Calculations were carried out with VASP at the PBEsol level for 11 crystals of space group I4/mmm. The Drude plasma energy, elastic constant C11, product of resistivity and mean free path and linear thermal expansion coefficient at 300 K obtained are listed below.

| crystal | Drude plasma energy (eV) | C11 (GPa) | resistivity × mean free path (×10⁻¹⁶ Ω m²) | linear thermal expansion at 300 K (×10⁻⁶/K) |
|---|---|---|---|---|
| HfTa2C3 | 6.78 | 590 | 9.1 | 6 |
| HfTi2C3 | 2.92 | 499 | 32.1 | 6 |
| Al3Ru2 | 4.31 | 335 | 16.8 | 8 |
| MoGe2 | 2.53 | 327 | 35.8 | 9 |
| LaRu2As2 | 3.75 | 251 | 17.9 | 16 |
| LaCo2Si2 | 4.01 | 240 | 13.3 | 9 |
| Hf2Au | 3.76 | 228 | 19.6 | 9 |
| YPd2Si2 | 5.42 | 213 | 11.0 | 11 |
| Al3Mo2 | 4.35 | 183 | 12.2 | 8 |
| CaNi2Ge2 | 5.31 | 168 | 9.6 | 15 |
| Al | 12.39 | 134 | 5.1 | 19 |

The elastic constant C11 and the linear thermal expansion coefficient at 300 K are found to change in opposite directions in most cases. A departure from this tendency is seen for LaRu2As2 and Al3Mo2. Although the elastic constant C11 of LaRu2As2 (251 GPa) is higher than that of Al3Mo2 (183 GPa), its linear thermal expansion coefficient at 300 K is larger, at 16 ×10⁻⁶/K against 8 ×10⁻⁶/K.